For 9 crystals that contain gallium the density of states near the Fermi level and mean nearest-neighbour distance were computed with PBEsol, using Quantum ESPRESSO, and the results are listed below. Keep in mind that the average atomic mass is simply worked out from the formula and involves no calculation of the crystal.

```
crystal            DOS within 0.2 eV of the Fermi level (states/eV per atom)  mean atomic mass (u)  mean nearest-neighbour distance (Å)
ZrGa (WC type)                                                         1.148                    80                                 2.95
TiGaRu2 (P4/mmm)                                                       0.605                    80                                 2.61
GaIr (Pnma)                                                            0.482                   131                                 2.55
Ga2SbN (P-4m2)                                                         0.445                    69                                 2.22
LiGa2Ru (Heusler)                                                      0.405                    62                                 2.59
GaTlSeO (Pmm2)                                                         0.192                    92                                 2.21
Al2GaAsN2 (I-4m2)                                                      0.151                    38                                 2.03
Ga3PN2 (P3m1)                                                          0.068                    45                                 2.03
Ga4Sb3As (P3m1)                                                        0.039                    90                                 2.57
```

On the whole, the mean nearest-neighbour distance rises along with the density of states near the Fermi level: where the density of states near the Fermi level is higher, the mean nearest-neighbour distance is usually larger too. The trend does not hold everywhere. GaTlSeO has a higher density of states near the Fermi level than Ga4Sb3As (0.192 states/eV per atom vs. 0.039 states/eV per atom), and still its mean nearest-neighbour distance (2.21 Å) is smaller than that of Ga4Sb3As (2.57 Å). LiGa2Ru and GaIr break the pattern as well. Although GaIr has the higher density of states near the Fermi level (0.482 states/eV per atom, compared with 0.405 states/eV per atom for LiGa2Ru), its mean nearest-neighbour distance of 2.55 Å is smaller than the 2.59 Å of LiGa2Ru.